Density, formation energy and volume per atom of crystals that contain chromium

The table lists the density, formation energy and volume per atom of 6 crystals that contain chromium, calculated with LDA in VASP 6.6.1. Unlike the other columns, the mean atomic mass follows directly from the formula.

```
crystal       structure  density (g/cm³)  formation energy (eV/atom)  mean atomic mass (u)  volume per atom (Å³)
Cr4CN3             Cmmm            6.720                     −0.4400                 32.75                   8.1
CrWO6              P4mm            5.417                     −2.1012                 41.48                  12.7
Cr2Ag6BrClO8       P4mm            6.183                     −1.0929                 55.25                  14.8
CrAl2Fe          P4/mmm            5.553                     −0.1938                 40.45                  12.1
ScMn2CrN         P4/mmm            6.678                     −0.4314                 44.17                  11.0
CrMo3N2            C2/m            9.214                     −0.5685                 61.31                  11.0
```

Broadly, a higher density goes with a smaller volume per atom in this set. Compare Cr2Ag6BrClO8 and CrWO6: Cr2Ag6BrClO8 has the higher density, 6.183 g/cm³ against 5.417 g/cm³, yet its volume per atom of 14.8 Å³ is larger than the 12.7 Å³ found for CrWO6.

Despite a larger volume per atom, Cr2Ag6BrClO8 is denser than CrWO6. Its atoms weigh 55.25 u on average, against 41.48 u, and that accounts for the difference. Compare Cr4CN3 and ScMn2CrN. Their densities are close, 6.720 g/cm³ and 6.678 g/cm³, yet their volumes per atom are 8.1 Å³ and 11.0 Å³.